## Table of crystals that contain arsenic with their elastic constant C11 and volume per atom

For 19 crystals that contain arsenic, the table gives elastic constant C11 and volume per atom. Everything in it was computed with PET-OMat-S in UPET 0.3.1.

| crystal | structure | C11 (GPa) | volume per atom (Å³) |
|---|---|---|---|
| Nb2V2Si4As3P | I4mm | 334.18 | 15.20 |
| Zr2AsN | P4/mmm | 273.56 | 16.61 |
| ThAs2 | P4/nmm | 155.07 | 24.27 |
| Mn2Cu2AsP | P4mm | 149.91 | 13.07 |
| Al3Ga2As2P3 | R3m | 138.89 | 21.94 |
| Cu6AsP3 | R-3m | 136.67 | 15.99 |
| AlBBiAs | R3m | 129.42 | 22.64 |
| GePbAsN | P3m1 | 129.12 | 19.87 |
| GaInAsP | R3m | 108.54 | 25.13 |
| Al2InBAs4 | P3m1 | 104.43 | 22.55 |
| MgVAs2 | P6_3/mmc | 102.75 | 18.01 |
| Al5Sb4As | R3m | 94.52 | 28.86 |
| AlGa6Sb4As3 | R3m | 93.93 | 27.39 |
| GaInAs2 | P3m1 | 88.19 | 26.77 |
| Mg3Cu3As4 | P-43m | 86.48 | 20.27 |
| In6SbAsP2N2 | P3m1 | 86.43 | 24.64 |
| Ga4Sb3As | P-43m | 74.93 | 28.41 |
| Na5Cd2As3 | I4/mmm | 61.21 | 24.41 |
| Ce2AsN | P3m1 | 53.29 | 26.25 |

Al5Sb4As has the largest volume per atom in the table (28.86 Å³), and Mn2Cu2AsP has the smallest volume per atom (13.07 Å³). Broadly, the crystals with a higher elastic constant C11 are the ones with a smaller volume per atom, though there are exceptions. A case that breaks the pattern is ThAs2. Its elastic constant C11 is higher than that of MgVAs2 (155.07 GPa vs. 102.75 GPa), and still its volume per atom is larger, 24.27 Å³ against 18.01 Å³ for MgVAs2. GaInAs2 and Mg3Cu3As4 have nearly the same elastic constant C11 (88.19 GPa and 86.48 GPa), but clearly different values of volume per atom: 26.77 Å³ and 20.27 Å³. For the 3 crystals that contain copper, the mean volume per atom is 16.44 Å³. For all the others it is 23.31 Å³.